Using GPAW 26.7.0 and the r2SCAN method, we computed the band gaps for 9 crystals of space group R3, and the table gathers them in one place. These calculations start from structures that had already been relaxed, using LDA rather than the method applied here. The mean atomic mass was not computed in the calculations but derived from the formula.

```
crystal	band gap (eV)	mean atomic mass (u)
Ge7C	0.00	65.05
SiGe7	0.00	67.06
AlGa2InS6	1.75	47.36
NaLiTaVO6	2.53	35.78
ScGaIn2O6	3.25	44.03
AlGa2InO6	3.62	37.72
NaLiTa2O6	3.94	48.78
Al2GaInO6	4.03	33.45
Sc2AlInO6	4.45	32.77
```

On average, the band gap is 3.64 eV for the 6 crystals that contain oxygen and 0.58 eV for the remaining ones. As a rule of thumb, the band gap runs against the mean atomic mass here. A crystal whose mean atomic mass is higher mostly has a band gap that is smaller. Compare NaLiTa2O6 and NaLiTaVO6: the mean atomic mass is higher for NaLiTa2O6 (48.78 u, against 35.78 u), while the band gap is larger (3.94 eV, against 2.53 eV).